## The Poisson's ratio and Debye temperature of crystals of space group Amm2 that contain germanium

We calculated the Poisson's ratio and Debye temperature of 6 crystals of space group Amm2 that contain germanium with PBEsol, using GPAW, and collect the results here.

```
crystal   Poisson's ratio  elastic Debye temperature (K)
Si7Ge                0.23                            565
Si5Ge3               0.28                            407
TiTaGe2              0.36                            300
Mo2SiGe3             0.18                            582
WMoSiGe3             0.18                            537
PdPt5Ge3             0.40                            224
```

As a rule, the Debye temperature is lower where the Poisson's ratio is higher, with some exceptions. One exception is Si7Ge, with a Poisson's ratio of 0.23 and a Debye temperature of 565 K, compared with WMoSiGe3, with a Poisson's ratio of 0.18 and a Debye temperature of 537 K. Its Poisson's ratio is higher, but its Debye temperature is higher.